### Crystals of three elements: density and mean nearest-neighbour distance

The density and mean nearest-neighbour distance below are computed values. We got them with MACE-MPA-0+D3(BJ) in MACE, for 17 crystals of three elements. The mean atomic mass isn't a calculated result. It follows straight from the formula.

| crystal | structure | mean atomic mass (u) | density (g/cm³) | mean nearest-neighbour distance (Å) |
|---|---|---|---|---|
| ZrCdO3 | R3c | 50.3 | 6.3 | 2.1073 |
| AlGa2As3 | P-4m2 | 65.2 | 4.7 | 2.4531 |
| Bi4Te3Se3 | Pm | 145.6 | 7.9 | 2.9020 |
| CaSnO3 | R-3 | 41.4 | 5.1 | 2.1150 |
| Ga5Sb2As3 | R3m | 81.7 | 5.4 | 2.4931 |
| Ga3AsP2 | Imm2 | 57.7 | 4.5 | 2.3724 |
| AlInAs2 | P-4m2 | 72.9 | 4.7 | 2.5121 |
| Sc2InN3 | P4/mmm | 41.1 | 5.8 | 2.2405 |
| CsPbI3 | Pnma | 144.2 | 5.4 | 3.3205 |
| BiSb3Se6 | R3m | 104.8 | 6.5 | 2.8494 |
| Hf3TiO8 | Pmm2 | 59.3 | 9.1 | 1.9934 |
| Al3InAs4 | P-43m | 61.9 | 4.3 | 2.4821 |
| Gd2SeO2 | P-3m1 | 85.1 | 8.0 | 2.4410 |
| Mg2ZnS3 | P-3m1 | 35.0 | 3.5 | 2.5426 |
| AgAsBr4 | C2/m | 83.7 | 4.9 | 2.6958 |
| HfSiO4 | P2 | 45.1 | 4.9 | 1.7172 |
| HfSi2N4 | Imma | 41.5 | 6.9 | 1.8658 |

Which crystal has the largest mean nearest-neighbour distance? That's CsPbI3, at 3.3205 Å. The smallest belongs to HfSiO4, at 1.7172 Å. Now compare the mean atomic mass with the mean nearest-neighbour distance. A higher mean atomic mass mostly comes with a larger mean nearest-neighbour distance. Here's an exception. The mean atomic mass of Hf3TiO8, 59.3 u, is higher than the 35.0 u of Mg2ZnS3. Even so, the mean nearest-neighbour distance of Hf3TiO8 is smaller: 1.9934 Å, where Mg2ZnS3 has 2.5426 Å.